## Crystals that contain nickel and their volume per atom, bulk modulus and elastic constant C44

Below are 19 crystals that contain nickel. For each, the volume per atom, bulk modulus and elastic constant C44 are given. The values come from MACE-MPA-0 calculations in MACE 0.3.16.

```
crystal,volume per atom (Å³),bulk modulus (GPa),C44 (GPa)
TiNi4SiO8 (F-43m),10.126,174,72
Mg2Co3Ni3C2 (P-4m2),10.864,159,58
Co4Ni3Cu (P-4m2),11.101,203,139
Co2Ni2Cu (R-3m),11.104,199,77
MnFe2Ni9 (P-3m1),11.244,205,88
HfVNi6 (P-6m2),12.071,191,70
Ni2CuRu (R3m),12.090,206,82
Mn2Fe3Ni4Pt (P4mm),12.372,145,114
TiAlNi2 (Heusler),12.710,156,92
Ni5Pd3 (I4/mmm),12.725,186,117
NbAl5Ni4 (P4/mmm),12.890,172,124
Co2Ni2IrSi10 (R3m),13.636,180,53
NiAgPt2 (P4/mmm),14.964,173,72
Ni2AuSb (Heusler),15.112,137,15
La2GaInNi8 (P-6m2),15.642,121,48
AlNi3Bi (P-6m2),15.662,119,29
NiPt2 (fluorite),16.026,176,22
In2Ni3Ag (P-6m2),17.231,91,30
FeNiSn2 (P6/mmm),17.661,105,48
```

As a rule, the bulk modulus is lower where the volume per atom is larger. The rule is not strict. Compare Ni2CuRu and TiNi4SiO8. The volume per atom of Ni2CuRu is larger: 12.090 Å³ against 10.126 Å³. But its bulk modulus is higher: 206 GPa against 174 GPa.